What we had here were 14 crystals that contain indium, and for each of them we calculated the elastic constant C33, shear modulus, elastic constant C11 and band gap with PBE+D3, using CP2K 2026.2.

<table>
<tr><th>crystal</th><th>C33 (GPa)</th><th>shear modulus (GPa)</th><th>C11 (GPa)</th><th>band gap (eV)</th></tr>
<tr><td>AlInP2 (R3m)</td><td>142</td><td>37.99</td><td>130</td><td>1.40</td></tr>
<tr><td>GaInS2 (P6_3mc)</td><td>60</td><td>21.55</td><td>88</td><td>0.81</td></tr>
<tr><td>LiIn2AgSe4 (I-4)</td><td>55</td><td>13.28</td><td>51</td><td>0.78</td></tr>
<tr><td>LiIn2AgTe4 (I-4)</td><td>47</td><td>12.79</td><td>45</td><td>0.78</td></tr>
<tr><td>InP (R-3m)</td><td>139</td><td>30.61</td><td>99</td><td>0.53</td></tr>
<tr><td>In2SeS (R3m)</td><td>35</td><td>15.48</td><td>68</td><td>0.45</td></tr>
<tr><td>AlInCu2Te4 (I-4)</td><td>71</td><td>20.45</td><td>73</td><td>0.44</td></tr>
<tr><td>In2SeS (P-3m1)</td><td>44</td><td>15.29</td><td>67</td><td>0.43</td></tr>
<tr><td>In2SeS (P-6m2)</td><td>42</td><td>15.01</td><td>67</td><td>0.37</td></tr>
<tr><td>InAlSb2 (R3m)</td><td>89</td><td>24.54</td><td>83</td><td>0.30</td></tr>
<tr><td>In2BP3 (I-4m2)</td><td>154</td><td>39.14</td><td>135</td><td>0.29</td></tr>
<tr><td>GaInS3 (R3c)</td><td>112</td><td>17.70</td><td>126</td><td>0.19</td></tr>
<tr><td>Sr2Zn4InTl (R-3m)</td><td>55</td><td>14.32</td><td>54</td><td>0.00</td></tr>
<tr><td>GaIn2Sb3 (P3m1)</td><td>82</td><td>22.27</td><td>76</td><td>0.00</td></tr>
</table>

On the whole, elastic constant C33 and elastic constant C11 moved together here. Where the elastic constant C33 was higher, the elastic constant C11 was mostly higher. Take LiIn2AgSe4 and In2SeS (R3m). LiIn2AgSe4 had a higher elastic constant C33 (55 GPa vs. 35 GPa) but a lower elastic constant C11 (51 GPa vs. 68 GPa), which went against the trend. Averaged over the 3 crystals that contain phosphorus, the elastic constant C33 came to 145 GPa, and over the rest to 63 GPa. Looking down the elastic constant C33 column, In2BP3 came out on top with 154 GPa, while In2SeS (R3m) was at the other end with 35 GPa.

Band gaps calculated with PBE+D3 are usually smaller than measured ones.